Below are the band gap, mean nearest-neighbour distance and density of 12 crystals that contain arsenic. All values were calculated with r2SCAN, using GPAW.

```
crystal        structure  band gap (eV)  mean nearest-neighbour distance (Å)  density (g/cm³)
RuAs4             P2_1/c           0.28                                2.424            7.051
AlIn3SbAs2P         Amm2           0.41                                2.535            5.033
Al2SbAs            P-6m2           0.00                                2.706            5.022
CsCu4As3          P4/mmm           0.00                                2.565            6.086
Hf3As2S3           P-62m           0.00                                2.584            7.928
Zn2SiSnAs4           I-4           1.00                                2.426            5.151
SrHg2As2            R-3m           0.00                                2.767            7.453
Nb2AsP                Cm           0.00                                2.558            7.225
Al2GaAsP2          I-4m2           1.88                                2.391            3.379
NbAs           NiAs type           0.00                                2.639            7.810
Al2GaInSb2As2       Fmm2           0.61                                2.551            4.824
GaIn5Sb3As3           Cm           0.00                                2.641            5.594
```

In the table, Hf3As2S3 has the highest density, at 7.928 g/cm³, and Al2GaAsP2 has the lowest density, at 3.379 g/cm³. Crystals with a higher density mostly have a smaller band gap. Compare RuAs4 with Al2SbAs: the density is 7.051 g/cm³ and 5.022 g/cm³, so RuAs4 has the higher density. The band gap of RuAs4 (0.28 eV) is nevertheless larger than that of Al2SbAs (0.00 eV). Averaged over the 4 crystals that contain aluminium, the density is 4.564 g/cm³. Averaged over the others, it is 6.787 g/cm³.